Calculated values of formation energy and band gap for crystals that contain oxygen

For 14 crystals that contain oxygen, the formation energy and band gap were calculated with PBEsol using GPAW 26.7.0, and the results are given in the table. The mean atomic mass is not a result of the calculations but follows directly from the chemical formula.

```
crystal     structure  formation energy (eV/atom)  mean atomic mass (u)  band gap (eV)
BaSrNiAsO6      F-43m                     −1.8182                  45.5          0.000
TiFeO3            R3c                     −2.2169                  30.3          0.000
Hf2SiO           R-3m                     −1.3110                 100.3          0.000
NaLaTa2O6       Fm-3m                     −2.8015                  62.0          0.000
MgCo2O3          P3m1                     −1.2561                  31.7          0.000
ZnCdO2            R3m                     −1.1835                  52.4          0.000
Zr2GeO6          Immm                     −2.6505                  39.0          0.736
HfSiGePbO8       Imm2                     −2.0879                  51.2          0.768
La2Se2O          Pnma                     −2.5737                  90.4          1.613
BaSrTiSnO6       P4mm                     −2.7477                  48.8          1.903
TiSn2O6            C2                     −2.0781                  42.4          2.805
WSiGe2O8           P3                     −1.8702                  40.4          3.030
SnSiO4           P6_3                     −2.0313                  35.1          3.078
KPO3              R3m                     −2.0054                  23.6          3.083
```

The formation energy is highest for ZnCdO2 (−1.1835 eV/atom) and lowest for NaLaTa2O6 (−2.8015 eV/atom). Within this set, the formation energy cannot be inferred from the band gap, as no clear trend connects the two.